### Results for crystals of three elements: mean nearest-neighbour distance, transverse speed of sound and shear modulus

Using MACE with MACE-MPA-0, I calculated the mean nearest-neighbour distance, transverse speed of sound and shear modulus of 14 crystals of three elements, and these are the values.

```
crystal          structure  mean nearest-neighbour distance (Å)  transverse speed of sound (km/s)  shear modulus (GPa)
Li2PbO2               C2/c                                1.950                              1.50                12.63
ZnCo3C               Pm-3m                                2.022                              3.36                91.66
Mg3CuO4              Pm-3m                                2.125                              4.75                97.94
ZnNiS4              P2_1/c                                2.195                              3.01                38.64
NbMoN2                Pmm2                                2.195                              4.24               154.45
ScNbO2                R-3m                                2.204                              3.92                95.82
Zr2InN3               Immm                                2.305                              3.19                76.43
CsMnF3    cubic perovskite                                2.387                              2.55                30.85
SiGeSn2             P2_1/m                                2.496                              1.94                18.86
Cd4HgS5                R3m                                2.575                              1.68                14.42
Ni2CuIr               Pmmm                                2.576                              2.63                87.96
GaIn3As4              P3m1                                2.611                              2.12                23.57
Al2AgAu                 Pm                                2.642                              1.87                30.02
Li2IBr              P4/mmm                                2.880                              1.89                13.39
```

Of all entries, Mg3CuO4 shows the highest transverse speed of sound, at 4.75 km/s, while the lowest transverse speed of sound belongs to Li2PbO2, at 1.50 km/s. Crystals with a higher transverse speed of sound mostly have a higher shear modulus as well. SiGeSn2 and Al2AgAu go against this. SiGeSn2 has the higher transverse speed of sound of the two (1.94 km/s against 1.87 km/s), but its shear modulus of 18.86 GPa is lower than the 30.02 GPa of Al2AgAu.